# Maximum shift of a host atom and defect formation energy of hydrogen interstitials in crystals that contain sulfur

For 17 hydrogen interstitials in crystals that contain sulfur, the maximum shift of a host atom and defect formation energy were calculated with MACE-MPA-0+D3(BJ). The calculations were run in MACE, and the results are collected in the table.

```
crystal     crystal structure                                                                     defect  max. shift of a host atom (Å)  defect formation energy (eV)
ZrHfTi2S8                P3m1                                           H interstitial, cell of 37 atoms                          0.202                          -0.2
NaS                     P-62m                                           H interstitial, cell of 37 atoms                          0.687                           0.1
La2SO2                  P-3m1                                           H interstitial, cell of 31 atoms                          0.117                           0.1
ZrHf2S6                  C2/m                                           H interstitial, cell of 28 atoms                          0.130                           0.1
HfS2                CdI2 type                                           H interstitial, cell of 28 atoms                          0.119                           0.3
Sb2SeSI2               Pmn2_1                                           H interstitial, cell of 25 atoms                          0.298                           0.3
Hf3Se2S4                P-3m1                                           H interstitial, cell of 37 atoms                          0.084                           0.4
GaInSeS                   R3m                                           H interstitial, cell of 29 atoms                          0.782                           0.6
Mo4Se7S                    Pm                                           H interstitial, cell of 25 atoms                          0.105                           0.6
Ga4Se3S                  P3m1   H interstitial, +2% biaxial strain in the (0001) plane, cell of 33 atoms                          0.524                           0.6
Ga4TeSeS2                P3m1                                           H interstitial, cell of 33 atoms                          0.336                           0.8
Mg3Cd3SeS5               P3m1                                           H interstitial, cell of 37 atoms                          0.273                           0.8
BaNa4S2Br2             P4/mmm                                           H interstitial, cell of 37 atoms                          0.160                           0.9
Zn5Te3S2                  R3m                                           H interstitial, cell of 31 atoms                          0.336                           1.0
FeS2                     Pnnm                                           H interstitial, cell of 25 atoms                          0.066                           1.2
ZrSO                   P4/nmm                                           H interstitial, cell of 49 atoms                          0.076                           1.4
CaS                    I4/mmm  H interstitial, −1.5% biaxial strain in the (001) plane, cell of 33 atoms                          0.189                           1.4
```

Between defect formation energy and maximum shift of a host atom, no clear connection can be made out for these crystals. Among the listed crystals, the maximum shift of a host atom is largest for the H interstitial in GaInSeS, at 0.782 Å, and smallest for the H interstitial in FeS2, at 0.066 Å.